This entry gives minimum direct gaps for 9 crystals of two elements. The values come from HSE03 calculations in VASP. Relaxation of the structures was done earlier, with rev-vdW-DF2. Mean atomic mass does not depend on the calculations. The formula fixes it.

```json
[
  {"crystal": "MoS2", "structure": "P6_3/mmc", "mean atomic mass (u)": 53.36, "minimum direct gap (eV)": 2.1},
  {"crystal": "ZnCl2", "structure": "R-3m", "mean atomic mass (u)": 45.43, "minimum direct gap (eV)": 5.6},
  {"crystal": "HfSe2", "structure": "CdI2 type", "mean atomic mass (u)": 112.14, "minimum direct gap (eV)": 2.0},
  {"crystal": "SnSe2", "structure": "CdI2 type", "mean atomic mass (u)": 92.22, "minimum direct gap (eV)": 1.3},
  {"crystal": "PbSe", "structure": "rock salt", "mean atomic mass (u)": 143.09, "minimum direct gap (eV)": 0.7},
  {"crystal": "SnBr2", "structure": "CdI2 type", "mean atomic mass (u)": 92.84, "minimum direct gap (eV)": 2.5},
  {"crystal": "BN", "structure": "P-6m2", "mean atomic mass (u)": 12.41, "minimum direct gap (eV)": 5.6},
  {"crystal": "PbSe", "structure": "Cmcm", "mean atomic mass (u)": 143.09, "minimum direct gap (eV)": 1.2},
  {"crystal": "SnO", "structure": "Pmn2_1", "mean atomic mass (u)": 67.35, "minimum direct gap (eV)": 2.6}
]
```

Split the table by whether the crystals contain selenium. The 4 that do have a mean minimum direct gap of 1.3 eV. The others average 3.7 eV. The minimum direct gap mostly runs against the mean atomic mass. A higher mean atomic mass tends to mean a smaller minimum direct gap. HfSe2 goes against this: its mean atomic mass is higher than that of SnSe2 (112.14 u against 92.22 u), yet its minimum direct gap is larger (2.0 eV against 1.3 eV).